**Calculated density of states near the Fermi level and energy above the bulk for single layers that contain iodine**

We use VASP with PBE+D3(BJ) to calculate the density of states near the Fermi level and energy above the bulk of 14 single layers that contain iodine. The table shows the results.

```
crystal     DOS within 0.2 eV of the Fermi level (states/eV per atom)  energy above the bulk (J/m²)
Ce2TeI2                                                         2.585                          0.27
LaCeTeI2                                                        1.446                          0.26
IrAsI                                                           0.855                          0.83
CaNiPI                                                          0.818                          0.39
RhAsI                                                           0.697                          0.81
TaIN                                                            0.579                          0.66
Ni3CuI8                                                         0.461                          0.31
W4As3Te2I3                                                      0.457                          0.60
PdPtAsI                                                         0.433                          0.78
WMoAs2I2                                                        0.422                          0.59
Al2GePbI2                                                       0.340                          0.32
LaYC2I2                                                         0.295                          0.26
Hf2P3I3                                                         0.242                          0.55
Hg2PI                                                           0.047                          0.29
```

At 2.585 states/eV per atom, the density of states near the Fermi level of Ce2TeI2 is the highest density of states near the Fermi level in the table. The lowest density of states near the Fermi level belongs to Hg2PI, with 0.047 states/eV per atom. For this set of crystals, knowing the density of states near the Fermi level tells us little about the energy above the bulk.